I calculated the volume per atom and formation energy of 11 crystals that contain copper with PBE, using SIESTA, and put the results in the table below. The mean atomic mass column comes straight from the chemical formula, not from the calculations.

```
crystal	structure	volume per atom (Å³)	mean atomic mass (u)	formation energy (eV/atom)
In3CuAg2Au9	P3m1	20.653	160	0.0461
InCu2Au2Bi	I4mm	19.778	141	-0.0093
CuAuI2	P3m1	32.517	129	-0.0824
NiCu2AuSn2	I4mm	16.907	103	-0.0199
Ni4CuAgBi2	Pm	16.513	103	0.2367
Cu3Ag2Au	Fmm2	16.199	101	0.2892
Ni4CuAgSb2	Pm	14.675	81	0.0548
Cu2RuMo	P4/mmm	13.478	81	0.3087
NiCu4Ag	Pm	12.735	70	0.0967
ZnCuW2O8	P2	11.364	52	-1.7732
CuS	P6_3mc	18.096	48	-0.1220
```

- I get the largest volume per atom for CuAuI2, 32.517 Å³, and the smallest volume per atom for ZnCuW2O8, 11.364 Å³.
- I see a tendency for a larger volume per atom to come with a higher mean atomic mass, with a few entries that don't follow it.
- I'd point to CuS and Ni4CuAgSb2 as one exception. The volume per atom is 18.096 Å³ for CuS and 14.675 Å³ for Ni4CuAgSb2, while the mean atomic mass is 48 u for CuS and 81 u for Ni4CuAgSb2, so the mean atomic mass of CuS is lower despite its larger volume per atom.
- Averaged over the 5 crystals that contain gold, the volume per atom is 21.211 Å³. For the rest it is 14.477 Å³.